VASP calculations at the PBEsol level gave the mean nearest-neighbour distance and net spin moment per atom of 12 crystals of space group Imm2 shown in the table. Unlike the other columns, the mean atomic mass is not calculated but taken from the formula.

```
crystal        mean nearest-neighbour distance (Å)  net moment per atom (μB)  mean atomic mass (u)
LaSmCu2Rh2                                   2.693                      0.96                 103.7
CoCuPt                                       2.561                      0.71                 105.9
SrZrFe2O6                                    1.984                      0.59                  38.7
TaNbCrN3                                     2.101                      0.41                  61.3
SrCaRu2O6                                    2.052                      0.35                  42.6
TaNbV2O8                                     1.964                      0.33                  42.0
HfTaCrN3                                     2.119                      0.32                  75.6
HfVN2                                        2.130                      0.17                  64.4
CdCu3Sn2O8                                   2.018                      0.07                  47.7
HfTi2NbO8                                    1.979                      0.05                  41.3
HfAl2Cu2SnO8                                 1.959                      0.03                  43.3
Zr4Hf2TiNbO16                                2.036                      0.01                  46.6
```

The mean nearest-neighbour distance is largest for LaSmCu2Rh2 (2.693 Å) and smallest for HfAl2Cu2SnO8 (1.959 Å). The mean atomic mass and the mean nearest-neighbour distance tend to increase together: crystals with a higher mean atomic mass mostly have a larger mean nearest-neighbour distance. One exception is HfAl2Cu2SnO8. Its mean atomic mass is higher than that of SrZrFe2O6 (43.3 u against 38.7 u), but its mean nearest-neighbour distance, 1.959 Å, is smaller than that of SrZrFe2O6, 1.984 Å. CdCu3Sn2O8 and SrCaRu2O6 form another exception. Although CdCu3Sn2O8 has a higher mean atomic mass than SrCaRu2O6 (47.7 u and 42.6 u), the mean nearest-neighbour distance of CdCu3Sn2O8 (2.018 Å) is smaller than that of SrCaRu2O6 (2.052 Å).